For 19 crystals of two elements, we calculated the densities with BLYP+D3, using VASP. The results are collected in the table that follows. The mean atomic mass was not computed in the calculations but derived from the formula.

```
crystal	structure	mean atomic mass (u)	density (g/cm³)
PbSe	rock salt	143.09	7.21
In2Au	antifluorite	142.20	9.28
HgSe	zinc blende	139.78	7.78
TaSe2	CdI2 type	112.96	8.09
WC	WC type	97.93	15.23
InAs	zinc blende	94.87	5.28
GaAs	zinc blende	72.32	4.99
HfO2	rutile	70.16	9.14
CdO	rock salt	64.20	7.60
Mg3Sb2	P-3m1	63.29	3.98
CaNi2	cubic Laves	52.49	5.98
GaP	wurtzite	50.35	3.96
ZrO2	P4_2/nmc	41.07	5.88
NiO	rock salt	37.35	6.59
Li2Se	antifluorite	30.95	3.11
TiO2	P4_2/mnm	26.62	4.12
MgSi	P4/mmm	26.20	2.53
MgO2	Pa-3	18.77	3.20
LiF	rock salt	12.97	2.82
```

There is a general tendency in the table for a higher mean atomic mass to go along with a higher density. One exception is PbSe. Its mean atomic mass of 143.09 u is higher than the 97.93 u of WC, but its density, at 7.21 g/cm³, is lower than that of WC, at 15.23 g/cm³. The atoms of PbSe are heavier than those of WC, yet PbSe is still the less dense crystal. This is because its atoms are more spread out, with a volume per atom of 33.0 Å³ against 10.7 Å³. The tendency does not hold for GaAs and NiO either. Here GaAs is the crystal with the higher mean atomic mass, 72.32 u as opposed to 37.35 u, while its density (4.99 g/cm³) is lower than that of NiO (6.59 g/cm³). At first it may seem odd that GaAs is less dense than NiO while having the heavier atoms. The reason is that each atom takes up more room, 24.1 Å³ compared with 9.4 Å³, and that more than offsets the extra mass. The highest density belongs to WC (15.23 g/cm³), while MgSi has the lowest (2.53 g/cm³). The 3 crystals that contain magnesium have a mean density of 3.24 g/cm³, while the rest average 6.69 g/cm³.